# A table of distance to the site's neighbours, change in volume per atom, gap between filled and empty levels and maximum atomic spin moment for ruthenium-doped crystals

For 9 ruthenium-doped crystals, the distance to the site's neighbours, change in volume per atom, gap between filled and empty levels and maximum atomic spin moment were calculated with r2SCAN+D3(BJ) using the unnamed plane-wave code, and the results are given below.

```
crystal    crystal structure                      defect  mean distance to neighbours (Å)  change in volume (%)  gap between filled and empty levels (eV)  max. spin moment of an atom (μB)
HfSiO4              I4_1/amd  Ru-doped, cell of 48 atoms                           1.8470                  1.99                                      0.38                              1.06
V2O5                    Pmmn  Ru-doped, cell of 28 atoms                           1.8832                  0.20                                      0.61                              0.41
GaN              zinc blende  Ru-doped, cell of 32 atoms                           2.0111                  1.09                                      0.00                              0.47
Al2O3                   R-3c  Ru-doped, cell of 70 atoms                           2.0237                  1.11                                      0.92                              0.69
ZrO2                  P2_1/c  Ru-doped, cell of 24 atoms                           2.1438                 −0.57                                      0.54                              1.25
Cu2ZnSnS4              I-42m  Ru-doped, cell of 32 atoms                           2.3536                  1.01                                      0.03                              1.81
SnS2                   Fd-3m  Ru-doped, cell of 24 atoms                           2.3974                 −1.54                                      0.04                              1.26
InSe                P6_3/mmc  Ru-doped, cell of 32 atoms                           2.4527                 −1.62                                      0.00                              0.67
MoSe2               P6_3/mmc  Ru-doped, cell of 24 atoms                           2.4981                  0.16                                      0.00                              0.69
```

Among these crystals, the distance to the site's neighbours is largest for Ru-doped MoSe2 (2.4981 Å) and smallest for Ru-doped HfSiO4 (1.8470 Å). The distance to the site's neighbours and the change in volume per atom tend to move in opposite directions: a larger distance to the site's neighbours usually goes with a smaller change in volume per atom. An exception is Ru-doped Al2O3, whose distance to the site's neighbours of 2.0237 Å is larger than that of Ru-doped V2O5 (1.8832 Å), while its change in volume per atom, 1.11 %, is larger than that of Ru-doped V2O5, 0.20 %.